## Table of effective electron mass, formation energy and band gap for crystals that contain cadmium

Listed below are 11 crystals that contain cadmium with their effective electron mass, formation energy and band gap. All values were calculated with PBEsol in Quantum ESPRESSO 7.5. It should be borne in mind that PBEsol usually gives band gaps smaller than those measured. It should be kept in mind that these calculations do not establish whether every crystal listed can be made. Some are known only on paper.

```
crystal      structure  electron mass (mₑ)  formation energy (eV/atom)  band gap (eV)
ZrCdAu6S6           R3               0.339                       -0.29           0.57
ZnCdSe2          P-4m2               0.068                       -0.60           0.70
Cd3PbTe2Se2         Cm               0.218                       -0.38           0.78
Li2CdSiO4         C2/m               0.442                       -2.04           2.30
BaCdF4            R-3m               0.530                       -2.96           3.81
MgCd2Te2Se          Cm               0.098                       -0.59           0.97
Li2CdSnS4       Pmn2_1               0.254                       -0.87           1.93
Zn3CdTe2S2        Cmm2               0.103                       -0.51           0.65
Cd5Te4Se           R3m               0.046                       -0.39           0.33
AlCdSbSe           R3m               0.074                       -0.37           0.40
MgZn3CdSe5        Imm2               0.102                       -0.74           1.15
```

The highest formation energy in the table is found for ZrCdAu6S6 (-0.29 eV/atom), and the lowest for BaCdF4 (-2.96 eV/atom). Where the formation energy is higher, the band gap is mostly smaller. This does not hold for ZrCdAu6S6 and Cd5Te4Se. The formation energy of ZrCdAu6S6 is higher (-0.29 eV/atom against -0.39 eV/atom), but its band gap is larger, at 0.57 eV against 0.33 eV. The tendency is also broken by Cd3PbTe2Se2 and Zn3CdTe2S2. Although a higher formation energy is found for Cd3PbTe2Se2 (-0.38 eV/atom, compared with -0.51 eV/atom for Zn3CdTe2S2), its band gap, 0.78 eV, is larger than the 0.65 eV of Zn3CdTe2S2. For the 6 crystals that contain selenium, the mean formation energy is -0.51 eV/atom. For the remaining ones, it is -1.33 eV/atom.